**Crystals of space group Pmmm and their density and mean nearest-neighbour distance**

I calculated the density and mean nearest-neighbour distance of 12 crystals of space group Pmmm with PBEsol, running VASP, and set out the values in the table below. The column of mean atomic masses stands apart from the others: its values follow from the composition alone.

| crystal | density (g/cm³) | mean atomic mass (u) | mean nearest-neighbour distance (Å) |
|---|---|---|---|
| Ti2TaNbAl12 | 4.612 | 43.34 | 2.70 |
| HfZnCdPd | 11.149 | 115.67 | 2.79 |
| TiTaMo2 | 10.998 | 105.18 | 2.70 |
| NbV3Si4 | 5.569 | 44.76 | 2.51 |
| Ge3SnSe4 | 5.952 | 81.56 | 2.80 |
| CdGeB4 | 6.008 | 38.05 | 2.06 |
| Sn2NClF4 | 3.731 | 45.36 | 2.11 |
| WSn3O8 | 7.547 | 55.66 | 2.04 |
| Hf7VSi8 | 9.605 | 95.32 | 2.67 |
| Ta2NbWO8 | 9.213 | 63.89 | 2.00 |
| CdSn3Te3Se | 6.688 | 116.29 | 3.02 |
| ZrTi3Si4 | 4.809 | 43.40 | 2.63 |

Looking down the table, I see that the crystals with a higher mean atomic mass mostly show a higher density too. I note an exception in Sn2NClF4 and CdGeB4. Although Sn2NClF4 has a higher mean atomic mass (45.36 u) than CdGeB4 (38.05 u), its density of 3.731 g/cm³ is lower than the 6.008 g/cm³ found for CdGeB4. Although its atoms are heavier, Sn2NClF4 is the less dense of the two because they take up more room, with a volume per atom of 20.190 Å³ against 10.516 Å³ for CdGeB4. A further exception concerns CdSn3Te3Se and Hf7VSi8: CdSn3Te3Se has the higher mean atomic mass (116.29 u against 95.32 u), yet its density of 6.688 g/cm³ is lower than the 9.605 g/cm³ of Hf7VSi8. One might expect CdSn3Te3Se, with its heavier atoms, to be denser than Hf7VSi8. It is not, because each atom in CdSn3Te3Se occupies 28.873 Å³, compared with 16.479 Å³ in Hf7VSi8, and this extra volume more than offsets the extra mass. No crystal in the table exceeds HfZnCdPd in density (11.149 g/cm³), and none falls below Sn2NClF4 (3.731 g/cm³).